We ran PBEsol calculations in VASP for 9 crystals of space group Pmm2, and the table gives their density, formation energy and mean nearest-neighbour distance. Mean atomic masses are listed for reference. They follow from the formula alone.

| crystal | density (g/cm³) | formation energy (eV/atom) | mean nearest-neighbour distance (Å) | mean atomic mass (u) |
|---|---|---|---|---|
| KTi2AlO6 | 3.178 | -2.7712 | 1.8548 | 26 |
| KNaNb2S6 | 3.239 | -0.9355 | 2.4435 | 44 |
| GaCuSeS | 5.115 | -0.5204 | 2.3043 | 61 |
| Ga5InSb5As | 5.564 | -0.1194 | 2.6268 | 96 |
| ZrTi3Si2Ge2 | 5.719 | -0.5620 | 2.6222 | 55 |
| Zr3Hf2Ti3Si8 | 6.335 | -0.5833 | 2.6353 | 62 |
| Fe2NiPd | 9.547 | 0.0310 | 2.5239 | 69 |
| In3Ag3AuSb | 9.726 | -0.0132 | 2.8680 | 123 |
| In2Au2SnSb | 9.836 | -0.1496 | 2.8574 | 144 |

The density and the mean nearest-neighbour distance tend to rise together: a higher density usually comes with a larger mean nearest-neighbour distance. An exception appears with Fe2NiPd (density 9.547 g/cm³, mean nearest-neighbour distance 2.5239 Å) and Ga5InSb5As (density 5.564 g/cm³, mean nearest-neighbour distance 2.6268 Å): the crystal with the higher density, Fe2NiPd, has the smaller mean nearest-neighbour distance. For KTi2AlO6 and KNaNb2S6 the density is almost the same, 3.178 g/cm³ and 3.239 g/cm³, but the mean nearest-neighbour distances differ clearly, at 1.8548 Å and 2.4435 Å.

Calculations of this kind do not show whether all of these crystals can be made, and some of them exist only on paper.